## Summary of effective hole mass, formation energy, band gap and effective electron mass in crystals that contain tellurium

Below are 9 crystals that contain tellurium with their effective hole mass, formation energy, band gap and effective electron mass, all computed at the PBE+D3(BJ) level using VASP.

<table>
<tr><th>crystal</th><th>hole mass (mₑ)</th><th>formation energy (eV/atom)</th><th>band gap (eV)</th><th>electron mass (mₑ)</th></tr>
<tr><td>Bi2Sb2TeS5 (Cm)</td><td>0.60</td><td>-0.3700</td><td>0.31</td><td>0.61</td></tr>
<tr><td>Sb8Te5S7 (Pm)</td><td>0.44</td><td>-0.2286</td><td>0.39</td><td>0.28</td></tr>
<tr><td>AlGa3Te2Se2 (Cm)</td><td>0.21</td><td>-0.4217</td><td>0.47</td><td>0.13</td></tr>
<tr><td>Al7GaTe4Se4 (R3m)</td><td>0.31</td><td>-0.4313</td><td>0.59</td><td>0.27</td></tr>
<tr><td>Re3Te2Se2Br (P-1)</td><td>0.47</td><td>-0.2968</td><td>0.59</td><td>1.05</td></tr>
<tr><td>BiSbTeSeS (P2/m)</td><td>0.26</td><td>-0.2629</td><td>0.59</td><td>0.14</td></tr>
<tr><td>MoTeSe (Pmma)</td><td>1.54</td><td>-0.4629</td><td>0.62</td><td>0.67</td></tr>
<tr><td>AlGaIn2TeSe3 (Cm)</td><td>0.21</td><td>-0.4563</td><td>0.64</td><td>0.11</td></tr>
<tr><td>W3MoTe4Se4 (Pmm2)</td><td>1.20</td><td>-0.3360</td><td>0.69</td><td>0.58</td></tr>
</table>

The 3 crystals that contain gallium have a mean effective hole mass of 0.24 mₑ, the others 0.75 mₑ. As the effective hole mass rises, the effective electron mass mostly rises too, though not in every case. Despite an effective hole mass of 1.20 mₑ, larger than the 0.47 mₑ of Re3Te2Se2Br, W3MoTe4Se4 has an effective electron mass of 0.58 mₑ, which is smaller than the 1.05 mₑ of Re3Te2Se2Br.